**The minimum direct gaps of crystals that contain fluorine**

This table brings together 10 crystals that contain fluorine and reports their minimum direct gaps, which we compute with PBE0 in VASP 6.6.1. A prior relaxation with LDA supplies the crystal structures for these calculations. The formula alone determines the mean atomic mass, so this column is not a calculated result.

| crystal | minimum direct gap (eV) | mean atomic mass (u) |
|---|---|---|
| NaBrF (I4/mmm) | 3.089 | 41 |
| Cs2InBiF6 (Fm-3m) | 2.938 | 70 |
| Cs2In2Br3F3 (R3m) | 4.416 | 79 |
| Cs2AgBiF6 (Fm-3m) | 5.786 | 70 |
| BaCuTeF (P4/nmm) | 2.508 | 87 |
| CsPbBr2F (P4/mmm) | 3.110 | 104 |
| BaCuSeF (P4/nmm) | 3.188 | 75 |
| BaCuSF (P4/nmm) | 3.420 | 63 |
| Cs2TlBiF6 (Fm-3m) | 4.107 | 79 |
| Cs2RbBiF6 (Fm-3m) | 7.056 | 67 |

Cs2RbBiF6 has the largest minimum direct gap in the table, 7.056 eV, and BaCuTeF the smallest, 2.508 eV. The mean atomic mass varies from crystal to crystal without any evident link to the minimum direct gap. Averaged over the 4 crystals that contain bismuth, the minimum direct gap comes to 4.972 eV, compared with 3.288 eV for the rest.